Calculated elastic constant C33 and estimated Vickers hardness of crystals of space group P-4m2

Below are 12 crystals of space group P-4m2. Their elastic constant C33 and estimated Vickers hardness were calculated using MACE-MPA-0 as implemented in MACE 0.3.16.

| crystal | C33 (GPa) | estimated Vickers hardness (GPa) |
|---|---|---|
| GaInN2 | 178 | 8.81 |
| Al2PN | 178 | 7.93 |
| Si3Ge | 122 | 6.90 |
| Ga2AsP | 118 | 6.29 |
| Ga2PN | 120 | 5.37 |
| Al2Ga2Sb3P | 88 | 4.28 |
| Al2SbAs | 88 | 4.27 |
| Al2Ga2Sb3As | 75 | 3.99 |
| Ge3Sn | 81 | 3.84 |
| GaInAs2 | 79 | 3.71 |
| SiGe2Sn | 80 | 3.50 |
| AlIn2BSb4 | 79 | 2.79 |

Averaged over the 3 crystals that contain nitrogen, the elastic constant C33 is 159 GPa. For the others it is 90 GPa. The elastic constant C33 generally follows the estimated Vickers hardness: where one is higher, the other is usually higher. One exception is Al2Ga2Sb3As, whose estimated Vickers hardness of 3.99 GPa is higher than the 3.50 GPa of SiGe2Sn, whilst its elastic constant C33, 75 GPa, is lower than 80 GPa.